Worked example: densities of crystals of space group P-6m2

Using VASP 6.6.1 at the PBE level, we computed the densities of 15 crystals of space group P-6m2. The table collects these results. Mind that the mean atomic mass was not calculated in the same sense as the other columns: it is fixed by the chemical formula.

| crystal | density (g/cm³) | mean atomic mass (u) |
|---|---|---|
| ScSn3Se | 6.00 | 96 |
| Ti2SeS | 5.35 | 52 |
| NbAl2F3 | 3.63 | 34 |
| MoSi7 | 3.78 | 37 |
| GaAsSe3 | 5.11 | 76 |
| SrTlF3 | 4.89 | 70 |
| MgCdO | 4.95 | 51 |
| Rb | 1.55 | 85 |
| NaB4 | 1.26 | 13 |
| Ti5Si | 4.56 | 45 |
| PbTe | 7.78 | 167 |
| Tl5Ir | 12.52 | 202 |
| SiGe5 | 5.81 | 65 |
| Sc2GaP3 | 3.94 | 42 |
| Y3Si2F | 4.05 | 57 |

- In most cases, the crystal with the higher density also has the higher mean atomic mass.
- The tendency does not hold for MgCdO and Rb. The density of MgCdO is higher, 4.95 g/cm³ against 1.55 g/cm³, but its mean atomic mass, 51 u, is lower than that of Rb, 85 u.
- Compared with MgCdO, the crystal Rb has heavier atoms but is still less dense. Its atoms take up more room, 91.3 Å³ against 17.1 Å³ per atom. With density equal to mean atomic mass divided by volume per atom, the larger volume explains the difference completely.
- Of the crystals in the table, Tl5Ir has the highest density, 12.52 g/cm³, and NaB4 has the lowest, 1.26 g/cm³.